Density, volume per atom and band gap of crystals of space group P222_1

Below are density, volume per atom and band gap of 9 crystals of space group P222_1. They come from PBEsol calculations run in VASP 6.6.1. The mean atomic mass is not a result of the calculations. It follows from the formula.

| crystal | mean atomic mass (u) | density (g/cm³) | volume per atom (Å³) | band gap (eV) |
|---|---|---|---|---|
| CdHgTeSe | 129.9 | 6.9 | 31.44 | 0.000 |
| CdHgSeS | 106.0 | 6.6 | 26.85 | 0.000 |
| CdHgAs4 | 102.1 | 6.8 | 24.97 | 0.000 |
| GaInAsP | 72.6 | 5.0 | 23.95 | 0.331 |
| In2AgAuS4 | 82.8 | 5.8 | 23.71 | 0.000 |
| ZnBeTeSe | 70.2 | 5.3 | 22.19 | 1.491 |
| Ga2AgAuS4 | 71.6 | 5.7 | 20.80 | 0.388 |
| AlGaAg2S4 | 55.1 | 4.4 | 20.79 | 1.366 |
| Al2AgAuS4 | 60.9 | 4.9 | 20.53 | 1.209 |

On the whole, the mean atomic mass follows the volume per atom upward. GaInAsP and In2AgAuS4 go against the tendency. The volume per atom is larger for GaInAsP, at 23.95 Å³ against 23.71 Å³. Its mean atomic mass is still lower, at 72.6 u against 82.8 u.